### Calculated maximum zone-centre phonon frequency without LO shift, density and minimum optical phonon frequency of crystals of space group Fm-3m

This section reports the maximum zone-centre phonon frequency without LO shift, density and minimum optical phonon frequency of 13 crystals of space group Fm-3m. The values were computed at the r2SCAN level using VASP.

```
crystal    max. phonon at Γ, no LO shift (cm⁻¹)  density (g/cm³)  min. optical phonon at Γ (cm⁻¹)
W3Mo                                      223.4            16.90                              175
CdAu3                                     126.6            16.02                               77
Cu3Ir                                     221.7            12.86                              146
Fe3Sn                                     253.9             8.66                              175
Ba2TaAlO6                                 786.0             7.58                              141
Ba2BiAsO6                                 694.3             7.50                               60
Ba2BiPO6                                  740.0             7.48                              109
Ba2MnWO6                                  805.9             7.30                               90
Rb2PdF6                                   597.2             4.21                               81
LaSc3                                     187.4             4.10                              106
Cs2SiF6                                   726.2             3.89                               68
Ca6SiBiN2                                 420.8             3.70                               61
Cs2TeCl6                                  281.8             3.42                               48
```

A higher minimum optical phonon frequency usually goes together with a higher density in this table. The tendency does not hold for Ba2BiPO6 and CdAu3. Of the two, Ba2BiPO6 has the higher minimum optical phonon frequency, at 109 cm⁻¹ compared with 77 cm⁻¹. Its density, however, is lower: 7.48 g/cm³ compared with 16.02 g/cm³. The density ranges from 3.42 g/cm³ for Cs2TeCl6 to 16.90 g/cm³ for W3Mo.